Computed lattice parameter c, volume per atom and minimum direct gap for crystals of space group I4/m

Calculations with LDA, run in GPAW, supply the lattice parameter c, volume per atom and minimum direct gap of the 7 crystals of space group I4/m in the table. The densities from LDA usually come out slightly too high, because the volumes it gives are slightly smaller than measured.

| crystal | c (Å) | volume per atom (Å³) | minimum direct gap (eV) |
|---|---|---|---|
| TiSnPb2O6 | 7.992 | 12.3 | 2.3 |
| Sr2HfTiO6 | 7.994 | 12.3 | 2.8 |
| Ca2ZnWO6 | 7.776 | 11.2 | 3.0 |
| Sr2ZnWO6 | 7.931 | 11.9 | 3.2 |
| Ca2TiSnO6 | 7.859 | 11.4 | 3.4 |
| Sr2TaGaO6 | 7.886 | 11.9 | 4.2 |
| Li2LuCl5 | 5.250 | 21.4 | 4.6 |

At the top of the range in minimum direct gap stands Li2LuCl5 with 4.6 eV. At the bottom stands TiSnPb2O6 with 2.3 eV. Crystals with a larger lattice parameter c tend to have a smaller minimum direct gap. Sr2TaGaO6 and Ca2ZnWO6 run against this trend: Sr2TaGaO6 has the larger lattice parameter c (7.886 Å against 7.776 Å), yet its minimum direct gap is larger, 4.2 eV against 3.0 eV.